## Table of band gap, effective electron mass and effective hole mass for crystals of space group P3m1

For 8 crystals of space group P3m1, the band gap, effective electron mass and effective hole mass were calculated with PBE in GPAW 26.7.0 and are given in the table. Before these calculations, each structure was relaxed with PBEsol. Measured band gaps are usually larger than those calculated with PBE.

| crystal | band gap (eV) | electron mass (mₑ) | hole mass (mₑ) |
|---|---|---|---|
| Zn3Be3Se5S | 2.143 | 0.22 | 0.416 |
| Mg4Te3Se | 2.057 | 0.21 | 0.520 |
| MgCdSe2 | 1.387 | 0.13 | 0.353 |
| BeCd3TeSe3 | 0.919 | 0.10 | 0.253 |
| AlGaBP3 | 0.904 | 0.41 | 0.280 |
| Cd4Te3Se | 0.427 | 0.06 | 0.161 |
| MgZnCd2O4 | 0.407 | 0.12 | 0.351 |
| Zn2CdTeS2 | 0.359 | 0.11 | 0.227 |

As a rule, a larger effective hole mass goes with a larger band gap, though not in every case. MgZnCd2O4 goes against this: its effective hole mass is larger than that of BeCd3TeSe3 (0.351 mₑ against 0.253 mₑ), yet its band gap is smaller (0.407 eV against 0.919 eV). Of all entries, Zn3Be3Se5S has the largest band gap, at 2.143 eV, and Zn2CdTeS2 the smallest, at 0.359 eV.